**Maximum zone-centre phonon frequency without LO shift, lattice parameter a and minimum optical phonon frequency across crystals of the CdI2 type**

For 7 crystals of the CdI2 type, maximum zone-centre phonon frequency without LO shift, lattice parameter a and minimum optical phonon frequency were calculated with CHGNet 0.3.0+D3(BJ), using the chgnet package. The results are tabulated below. Unlike the other columns, mean atomic mass is fixed by the formula.

```
crystal,"max. phonon at Γ, no LO shift (cm⁻¹)",a (Å),mean atomic mass (u),min. optical phonon at Γ (cm⁻¹)
HfS2,303,3.590,81,143
ZrS2,313,3.629,52,124
SnS2,271,3.678,61,151
HfSe2,214,3.684,112,89
ZrSe2,192,3.734,83,114
SnSe2,167,3.830,92,82
MgI2,165,4.148,93,55
```

The highest minimum optical phonon frequency in the table belongs to SnS2 (151 cm⁻¹), the lowest to MgI2 (55 cm⁻¹). In most pairs of crystals, the one with the larger lattice parameter a has the lower minimum optical phonon frequency. An exception: SnS2 has a larger lattice parameter a than HfS2 (3.678 Å, 3.590 Å), while its minimum optical phonon frequency of 151 cm⁻¹ is higher than the 143 cm⁻¹ of HfS2. For the 3 crystals that contain sulfur, the mean minimum optical phonon frequency comes to 139 cm⁻¹. The other crystals give 85 cm⁻¹. Similar lattice parameter a does not mean similar minimum optical phonon frequency. SnS2: 3.678 Å, 151 cm⁻¹. HfSe2: 3.684 Å, 89 cm⁻¹.